## Table of bulk modulus, elastic constant C13 and volume per atom for a set of crystals of space group R-3m that contain oxygen

This report covers 9 crystals of space group R-3m that contain oxygen. Their bulk modulus, elastic constant C13 and volume per atom were obtained from r2SCAN calculations carried out in the unnamed plane-wave code and are given in the following table.

| crystal | bulk modulus (GPa) | C13 (GPa) | volume per atom (Å³) |
|---|---|---|---|
| ScAuO2 | 150 | 112.9 | 13.800 |
| LiAg3O2 | 75 | 70.7 | 16.190 |
| NaCoO2 | 159 | 76.5 | 9.276 |
| LiRhO2 | 135 | 75.1 | 9.398 |
| ScAgO2 | 137 | 84.1 | 13.782 |
| LiCoO2 | 164 | 68.1 | 7.940 |
| InCuO2 | 140 | 109.7 | 13.671 |
| LaAgO2 | 99 | 69.7 | 19.438 |
| CuBiO2 | 109 | 97.0 | 17.201 |

The highest bulk modulus in the table belongs to LiCoO2 (164 GPa), the lowest to LiAg3O2 (75 GPa). In general, the higher the bulk modulus, the smaller the volume per atom, with some exceptions. The comparison of ScAuO2 with LiRhO2 runs against this tendency. Although the bulk modulus of ScAuO2 is higher, at 150 GPa compared with 135 GPa, its volume per atom of 13.800 Å³ is larger than the 9.398 Å³ of LiRhO2. A distinction can be drawn between the 3 crystals that contain silver, with a mean bulk modulus of 104 GPa, and the rest, with 143 GPa.